What follows is a table of 12 films that contain cobalt together with their mean nearest-neighbour distance and density of states near the Fermi level. The values are not measured but calculated, using r2SCAN+rVV10 as implemented in the unnamed code.

```
crystal,crystal structure,film,mean nearest-neighbour distance (Å),DOS within 0.2 eV of the Fermi level (states/eV per atom)
CoSn2(101),I4/mcm,10.2 Å,2.60,0.67
CoRe3(10-10),P6_3/mmc,4.6 Å,2.53,0.97
Al4CoIr2(0001),R-3m,19.9 Å,2.49,0.50
Al5CoCu(100),–,"9 Å, Cu at the surface",2.48,0.33
Al6Co(100),–,"9 Å, Al at the surface",2.45,0.40
Al6CoNi3Ru2(010),Cmmm,12.5 Å,2.45,0.41
Co3Si(0001),P6_3/mmc,3.9 Å,2.35,1.68
CoPtSi4(11-20),R-3m,5.8 Å,2.29,0.41
CoNi2IrSi4(010),–,"12 Å, Co at the surface",2.28,0.37
CoAuSi2(100),Pmn2_1,5.2 Å,2.26,0.45
CoS(10-10),NiAs type,11.4 Å,2.25,0.70
LiGaCo2O4(010),C2/m,4.2 Å,1.83,1.05
```

Among these crystals the density of states near the Fermi level is highest for Co3Si(0001), at 1.68 states/eV per atom, and lowest for Al5CoCu(100), at 0.33 states/eV per atom. If one sets the mean nearest-neighbour distance against the density of states near the Fermi level, no consistent pattern emerges for these crystals. A mean density of states near the Fermi level of 0.41 states/eV per atom is found for the 4 crystals that contain aluminium, and of 0.79 states/eV per atom for the rest.